**Maximum atomic spin moments across crystals of space group Pmc2_1**

The table lists the maximum atomic spin moments of 10 crystals of space group Pmc2_1, calculated with PBEsol in VASP 6.6.1. Unlike the other columns, the mean atomic mass is taken from the formula.

```
crystal,mean atomic mass (u),max. spin moment of an atom (μB)
TiVO4,27.1,0.960
AlCoNO,29.0,2.406
MnCoB2,33.9,1.620
ZrVO4,34.4,0.999
MnFeP2,43.2,0.617
CdCuGeO4,44.7,0.572
HfVO4,48.9,1.002
Fe2TeC,62.8,0.613
CrFeAs2,64.4,1.233
CrCoAs2,65.2,1.544
```

Of all entries, AlCoNO has the largest maximum atomic spin moment (2.406 μB) and CdCuGeO4 the smallest maximum atomic spin moment (0.572 μB). In this table, mean atomic mass and maximum atomic spin moment show no clear relation. The maximum atomic spin moment averages 1.857 μB among the 3 crystals that contain cobalt and 0.857 μB among the rest.